Below are 17 crystals that contain rhenium. Their volume per atom and formation energy were computed at the rev-vdW-DF2 level with VASP 6.6.1. The calculations do not produce the mean atomic mass. That value is fixed by the composition of each crystal.

| crystal | structure | volume per atom (Å³) | mean atomic mass (u) | formation energy (eV/atom) |
|---|---|---|---|---|
| ReWMo2S8 | Pmm2 | 17.802 | 68 | -0.8658 |
| ReMo3Se3S5 | Pm | 18.752 | 73 | -0.7423 |
| ReMoS4 | P-3m1 | 17.612 | 68 | -0.7116 |
| ReMo3Te3S5 | P3m1 | 20.035 | 85 | -0.5758 |
| VReSe2S2 | P-6m2 | 18.853 | 77 | -0.5634 |
| ReWMo2Se8 | Pmm2 | 20.428 | 99 | -0.5087 |
| TaReSe4 | P2/m | 20.903 | 114 | -0.4525 |
| ReMoSe4 | P-6m2 | 20.267 | 100 | -0.3783 |
| Re2W2Se7S | P3m1 | 20.027 | 110 | -0.3550 |
| Re2SeS3 | P3m1 | 18.031 | 91 | -0.3217 |
| Ta2NbReTe8 | P3m1 | 26.460 | 138 | -0.2180 |
| ReWMo2Te8 | Pmm2 | 25.365 | 132 | -0.0972 |
| TaReTe4 | P-6m2 | 26.084 | 146 | -0.0666 |
| NbReTe4 | P3m1 | 25.945 | 132 | -0.0518 |
| ReSnSe4 | P-6m2 | 22.965 | 103 | -0.0417 |
| Re2Te3Se | P2_1/m | 24.392 | 139 | -0.0273 |
| ReTe2 | Pa-3 | 23.283 | 147 | 0.2492 |

Of all the crystals, Ta2NbReTe8 has the largest volume per atom, with 26.460 Å³. At the other end stands ReMoS4, with 17.612 Å³. There is a general trend between the volume per atom and the mean atomic mass. It is not strict, but a larger volume per atom mostly means a higher mean atomic mass. An exception to the trend: ReWMo2Se8 has a larger volume per atom than Re2W2Se7S (20.428 Å³ against 20.027 Å³), but a lower mean atomic mass (99 u against 110 u). Likewise, Ta2NbReTe8 does not follow the tendency when set beside ReTe2. Its volume per atom of 26.460 Å³ is larger than the 23.283 Å³ of ReTe2. Its mean atomic mass of 138 u is nevertheless lower than the 147 u of ReTe2. The mean volume per atom depends on the group. It is 24.509 Å³ for the 7 crystals that contain tellurium. It is 19.564 Å³ for those that do not.